**Results for crystals of space group P2/m that contain sulfur: density and volume per atom**

The values in this table were calculated, not taken from elsewhere: density and volume per atom for 7 crystals of space group P2/m that contain sulfur, from r2SCAN+rVV10 runs in the unnamed plane-wave code.

\begin{tabular}{lrr}
\hline
crystal & density (g/cm³) & volume per atom (Å³) \\
\hline
Sb4Te4SeS & 6.0 & 30.5 \\
HfSnS4 & 5.1 & 22.9 \\
TiSnS4 & 3.8 & 21.4 \\
PtSnS4 & 5.8 & 20.9 \\
Bi4Te4SeS & 7.5 & 32.4 \\
SnSeS & 5.1 & 24.8 \\
As4Te4SeS & 5.9 & 26.1 \\
\hline
\end{tabular}

Bi4Te4SeS had the highest density in the table (7.5 g/cm³), and TiSnS4 had the lowest density (3.8 g/cm³). There was a general tendency for a larger volume per atom to go with a higher density. One exception was HfSnS4: its volume per atom was larger than that of PtSnS4 (22.9 Å³ against 20.9 Å³), yet its density was lower (5.1 g/cm³ against 5.8 g/cm³). The density in g/cm³ equals 1.6605 times the mean atomic mass (in u) divided by the volume per atom (in Å³). With only one element replaced by the next one down its group, the density went up each time (As4Te4SeS 5.9 g/cm³, Sb4Te4SeS 6.0 g/cm³, Bi4Te4SeS 7.5 g/cm³).

These results said nothing about whether each crystal can actually be made. Some of them exist only on paper.